# Calculated density of states near the Fermi level and work function of single layers

This table collects calculated density of states near the Fermi level and work function for 10 single layers, obtained with PBEsol in GPAW 26.7.0. These calculations start from structures relaxed with another method, PBE.

| crystal | DOS within 0.2 eV of the Fermi level (states/eV per atom) | work function (eV) |
|---|---|---|
| HfTe2 | 0.24 | 4.745 |
| Hf2TiTe3Se3 | 0.26 | 4.950 |
| ScTaTe2Se2 | 0.28 | 5.089 |
| ReMoSe4 | 0.49 | 4.317 |
| Hf2VS6 | 0.49 | 5.962 |
| HfVS4 | 0.49 | 5.898 |
| ZrVS4 | 0.56 | 5.888 |
| TiVS4 | 0.58 | 5.734 |
| TaMoTe4 | 0.74 | 5.028 |
| Fe2GePbI2 | 0.80 | 4.244 |

Sorting by work function gives no clear order in density of states near the Fermi level.